## Crystals of three elements: volume per atom and minimum direct gap

This report covers 16 crystals of three elements. Their volume per atom and minimum direct gap were obtained from TPSS calculations carried out with VASP.

```
crystal   structure  volume per atom (Å³)  minimum direct gap (eV)
Al6SbP5        P3m1                 22.05                      0.5
InAlSb2       P-4m2                 32.69                      0.6
Tl3AsSe3        R3m                 29.54                      0.6
Sr2PdO3        Immm                 15.25                      0.6
ZnCd5Te6         R3                 34.73                      0.9
ZrGeO4        P-4m2                 10.76                      1.0
HfSiC2       P6_3mc                 13.19                      1.1
AlB3P4        P-43m                 13.93                      1.1
Al5InN6        P3m1                 11.36                      1.3
Pb2SeS         P3m1                 34.67                      1.3
ZnGeO3          R3c                  9.83                      1.5
CsAgO        I4/mmm                 27.98                      1.6
ScTlS2     P6_3/mmc                 23.14                      1.8
KBiS2          R-3m                 27.73                      1.9
Lu2InN3       P-3m1                 12.56                      2.1
SnSO3        P2_1/m                 15.89                      2.9
```

Knowing the volume per atom of a crystal in this table tells you little about its minimum direct gap.